Point defects in crystals that contain titanium: distance to the site's neighbours and maximum gap near the Fermi level

The table below lists the distance to the site's neighbours and maximum gap near the Fermi level of 8 point defects in crystals that contain titanium, calculated with r2SCAN in VASP.

| crystal | crystal structure | defect | mean distance to neighbours (Å) | max. gap near the Fermi level (eV) |
|---|---|---|---|---|
| TiSn4S10 | – | 10% Cl, sheet | 2.66 | 1.062 |
| TiSn3SeS7 | Cm | Al-doped, cell of 24 atoms | 2.44 | 0.554 |
| TiSiC2 | P3m1 | Bi-doped, cell of 48 atoms | 2.27 | 1.061 |
| HfTiO4 | C2/m | 25% Bi | 2.21 | 2.035 |
| Ba4Zr2HfTiO12 | I4mm | 4.17% N | 2.14 | 1.492 |
| HfTiAl4O10 | Amm2 | 10% N | 2.09 | 1.968 |
| BaSrTi2O6 | Amm2 | Ta-doped, cell of 30 atoms | 1.99 | 2.426 |
| TiO2 | Pbcn | 25% Ga | 1.98 | 2.090 |

- Among these crystals, TiO2 with 25% Ga has the smallest distance to the site's neighbours (1.98 Å) and TiSn4S10 with 10% Cl the largest (2.66 Å).
- Compare the distance to the site's neighbours and maximum gap near the Fermi level columns: a larger distance to the site's neighbours tends to go with a smaller maximum gap near the Fermi level.
- Al-doped TiSn3SeS7 and TiSn4S10 with 10% Cl break the rule: TiSn4S10 with 10% Cl has a larger distance to the site's neighbours (2.66 Å against 2.44 Å) and still a larger maximum gap near the Fermi level (1.062 eV against 0.554 eV).
- Averaged over the 5 crystals that contain oxygen, the distance to the site's neighbours is 2.08 Å. The remaining crystals average 2.46 Å.